Poisson's ratio, Debye temperature, maximum zone-centre phonon frequency without LO shift and Young's modulus of crystals of two elements

Here are 9 crystals of two elements, each with its Poisson's ratio, Debye temperature, maximum zone-centre phonon frequency without LO shift and Young's modulus as calculated with MACE-MPA-0 in MACE.

```
crystal   structure  Poisson's ratio  elastic Debye temperature (K)  max. phonon at Γ, no LO shift (cm⁻¹)  Young's modulus (GPa)
SrGe4        I4/mmm            0.414                         153.14                                   168                  25.57
Au3Pd    Cu3Au type            0.391                         183.59                                   152                  92.53
VAg3     Cu3Au type            0.363                         203.74                                   142                  60.09
Mg2Ag5         C2/m            0.342                         227.34                                   220                  65.82
PtRh2           R32            0.339                         320.94                                   195                 224.00
Cu5Pt         P-3m1            0.331                         327.01                                   239                 154.67
V4Pd5        I4/mmm            0.332                         346.09                                   231                 159.21
Ga3Ru5         Cmmm            0.355                         376.26                                   214                 209.89
Co4Ni3       I4/mmm            0.284                         520.34                                   251                 277.89
```

Ordering the crystals by rising Young's modulus puts them roughly in order of rising Debye temperature too. Compare PtRh2 and V4Pd5. The Young's modulus is 224.00 GPa for PtRh2 and 159.21 GPa for V4Pd5, so PtRh2 has the higher Young's modulus. Still, its Debye temperature of 320.94 K is lower than the 346.09 K of V4Pd5. The Debye temperature is highest for Co4Ni3 (520.34 K) and lowest for SrGe4 (153.14 K).